Crystals that contain magnesium: calculated minimum optical phonon frequency and bulk modulus

For 7 crystals that contain magnesium we calculated the minimum optical phonon frequency and bulk modulus with PBE, using VASP. The results are collected in the table below.

| crystal | min. optical phonon at Γ (cm⁻¹) | bulk modulus (GPa) |
|---|---|---|
| MgZnO2 (P-6m2) | 192.9 | 132 |
| MgO (Pm-3n) | 191.9 | 95 |
| Mg3CdO4 (Pm-3m) | 138.9 | 143 |
| MgCoO2 (P3m1) | 122.4 | 125 |
| Li3Mg2 (C2/m) | 109.8 | 23 |
| MgSe (wurtzite) | 57.3 | 45 |
| MgAlGaSe4 (R3m) | 33.9 | 34 |

The bulk modulus spans a range from 23 GPa for Li3Mg2 up to 143 GPa for Mg3CdO4. Sorting by bulk modulus and by minimum optical phonon frequency gives broadly similar orders, since crystals with a higher bulk modulus tend to have a higher minimum optical phonon frequency. When Mg3CdO4 and MgZnO2 are compared, the tendency is reversed: Mg3CdO4 has the higher bulk modulus, 143 GPa against 132 GPa, yet its minimum optical phonon frequency is lower, 138.9 cm⁻¹ against 192.9 cm⁻¹. For the 4 crystals that contain oxygen, the mean bulk modulus comes to 124 GPa. For all others it comes to 34 GPa.